Table of density of states near the Fermi level and maximum atomic spin moment for films with (110) faces

The density of states near the Fermi level and maximum atomic spin moment were calculated for 15 films with (110) faces. The method is LDA. The program is SIESTA. The structures come from an earlier relaxation with PBE.

\begin{tabular}{lrrrr}
\hline
crystal & crystal structure & film & DOS within 0.2 eV of the Fermi level (states/eV per atom) & max. spin moment of an atom (μB) \\
\hline
Al2CoCu(110) & P4/mmm & 12.2 Å & 0.58 & 0.0 \\
Ni2AuIr(110) & Pmmm & 6.5 Å & 1.75 & 0.6 \\
MnZn2Cu(110) & P4/mmm & 3.8 Å & 0.67 & 3.8 \\
TiAlFe2(110) & – & 8 Å, Ti at the surface & 1.11 & 1.3 \\
Fe3Co2Pt(110) & P4/mmm & 7.8 Å & 0.92 & 3.0 \\
FeHgPt2(110) & P4/mmm & 4.1 Å & 0.81 & 3.3 \\
MnFeNi2(110) & P4/mmm & 7.4 Å & 0.97 & 4.1 \\
Ta2CoMo(110) & Heusler & 6.7 Å & 1.05 & 0.6 \\
FeNiPt2(110) & P4/mmm & 3.8 Å & 1.50 & 3.2 \\
Ni3Pt(110) & C2/m & 8.8 Å & 1.72 & 0.8 \\
FeCoNi2B2(110) & Fmm2 & 5.4 Å & 0.98 & 2.7 \\
Ni2CuIr(110) & Pmmm & 8.5 Å & 1.68 & 0.3 \\
Al2CoNi(110) & P4/mmm & 8.2 Å & 0.60 & 0.0 \\
NiPt(110) & P4/mmm & 15.4 Å & 1.73 & 0.7 \\
Fe2CoNi(110) & P4/mmm & 6.2 Å & 1.02 & 2.9 \\
\hline
\end{tabular}

Among the crystals, 7 contain iron. On average, their maximum atomic spin moment is 2.9 μB. The remaining crystals average 0.8 μB. The density of states near the Fermi level varies without a clear pattern as the maximum atomic spin moment changes.